The following table gives the volume per atom, effective hole mass and effective electron mass for 10 crystals that contain zinc. The values are results of optB88-vdW calculations run in SIESTA 5.4.2.

```
crystal     structure  volume per atom (Å³)  hole mass (mₑ)  electron mass (mₑ)
ZnSe              R3m                 23.30             0.2                 0.1
ZnBeTeSe         P3m1                 23.17             0.3                 0.1
Zn2Cd3HgS6       P3m1                 24.30             0.3                 0.1
Zn5SeS4         I-4m2                 21.09             0.4                 0.2
MgZnO2          P-4m2                 12.25             0.8                 0.3
Mg2ZnO3        I4/mmm                  9.77             0.9                 0.3
ZnSiN2         Pna2_1                 10.55             1.2                 0.3
ZnPb2F6        I4/mmm                 14.17             1.2                 0.9
Zn2CdSnO4          Pm                 13.93             1.4                 0.8
CaZnO2          P-4m2                 13.30             3.1                 0.3
```

The effective hole mass and the volume per atom show a broad tendency to run in opposite directions. Crystals with a larger effective hole mass mostly have a smaller volume per atom. Against this tendency, Zn2CdSnO4 has a larger effective hole mass than Mg2ZnO3 (1.4 mₑ and 0.9 mₑ) but a larger volume per atom (13.93 Å³ and 9.77 Å³). Averaged over the 3 crystals that contain selenium, the volume per atom is 22.52 Å³. The average for the other crystals is 14.04 Å³.